Table of films with (001) faces that contain silver with their computed density of states near the Fermi level and work function

What you see in the table are the density of states near the Fermi level and work function of 7 films with (001) faces that contain silver, calculated with PBE using CP2K 2026.2. Before any of this, the structures had already been relaxed with PBEsol.

| crystal | crystal structure | film | DOS within 0.2 eV of the Fermi level (states/eV per atom) | work function (eV) |
|---|---|---|---|---|
| Ag(001) | fcc | 12.2 Å | 0.269 | 4.271 |
| MgAlAg(001) | – | 10 Å, Al at the surface | 0.289 | 4.207 |
| MgAg2(001) | – | 10 Å, Ag at the surface | 0.307 | 4.194 |
| In3Ag2(001) | – | 11 Å, Ag at the surface | 0.462 | 4.137 |
| Mn2AgPdAs2(001) | P-4m2 | 19.5 Å | 0.423 | 4.063 |
| MgAgSn(001) | – | 10 Å, Sn at the surface | 0.327 | 4.029 |
| Zr2Ag(001) | I4/mmm | 11.9 Å | 1.289 | 3.850 |

As a rough pattern, crystals with a larger work function tend to have a lower density of states near the Fermi level, though not every pair follows it. One pair that breaks the pattern is In3Ag2(001) and MgAgSn(001). The work function of In3Ag2(001) is 4.137 eV and that of MgAgSn(001) is 4.029 eV, yet the density of states near the Fermi level of In3Ag2(001), 0.462 states/eV per atom, is higher than the 0.327 states/eV per atom of MgAgSn(001).

Of all the crystals here, Zr2Ag(001) has the highest density of states near the Fermi level, at 1.289 states/eV per atom, and Ag(001) has the lowest, at 0.269 states/eV per atom. The 3 crystals that contain magnesium have a mean density of states near the Fermi level of 0.308 states/eV per atom. For the rest, the mean is 0.611 states/eV per atom.